**A table of density of states near the Fermi level and mean nearest-neighbour distance for single layers**

Calculations with PBE in SIESTA supply the density of states near the Fermi level and mean nearest-neighbour distance of 13 single layers, which the following table sets side by side.

```
crystal    DOS within 0.2 eV of the Fermi level (states/eV per atom)  mean nearest-neighbour distance (Å)
Pd2TeSe                                                        1.111                                 2.57
WMoTe4                                                         0.167                                 2.76
MoSe2                                                          0.464                                 2.57
Ni2TeSe                                                        1.596                                 2.44
VS2                                                            0.493                                 2.38
TaWSeS3                                                        0.488                                 2.47
TiSnS4                                                         0.149                                 2.50
SnTeSe                                                         0.794                                 2.94
Pt2TeSe                                                        0.677                                 2.58
ReTe2                                                          0.755                                 2.74
GaGeSbTe4                                                      0.379                                 2.93
Nb2PdS6                                                        0.168                                 2.42
MoS2                                                           0.460                                 2.42
```

The highest density of states near the Fermi level belongs to Ni2TeSe (1.596 states/eV per atom) and the lowest to TiSnS4 (0.149 states/eV per atom). The density of states near the Fermi level and the mean nearest-neighbour distance show no clear relation in this table. The mean density of states near the Fermi level reaches 0.855 states/eV per atom in the 6 crystals that contain selenium and 0.367 states/eV per atom in the remaining crystals.